# Calculated net spin moment per atom and density of states near the Fermi level for crystals of three elements

Calculated net spin moment per atom and density of states near the Fermi level are given for 9 crystals of three elements. The calculations were done with r2SCAN+SOC in VASP 6.6.1. For the structures, an earlier relaxation with r2SCAN was used. No calculation gives the mean atomic mass. It is read from the formula.

```
crystal                   mean atomic mass (u)  net moment per atom (μB)  DOS within 0.2 eV of the Fermi level (states/eV per atom)
Mn5Al4Ga (P4/mmm)                        45.23                     1.612                                                       0.52
FeCo2Pb (Heusler)                        95.23                     1.500                                                       0.18
MnCo2Sn (Heusler)                        72.88                     1.308                                                       0.45
MnNi4Ge3 (Im-3m)                         63.45                     0.557                                                       0.40
CrAg2O2 (P-3m1)                          59.95                     0.552                                                       0.35
MgVN2 (P6_3/mmc)                         25.82                     0.230                                                       0.18
Ti3VN4 (Pm-3m)                           31.32                     0.207                                                       0.51
SrVO3 (cubic perovskite)                 37.31                     0.198                                                       0.29
CaNiO2 (P4/mmm)                          32.69                     0.148                                                       0.48
```

- The net spin moment per atom ranges from 0.148 μB for CaNiO2 to 1.612 μB for Mn5Al4Ga.
- On the whole, the net spin moment per atom is larger in crystals whose mean atomic mass is higher. The trend is not without exceptions.
- One exception is MnCo2Sn compared with Mn5Al4Ga: MnCo2Sn has the higher mean atomic mass of the two (72.88 u against 45.23 u), yet its net spin moment per atom is smaller (1.308 μB against 1.612 μB).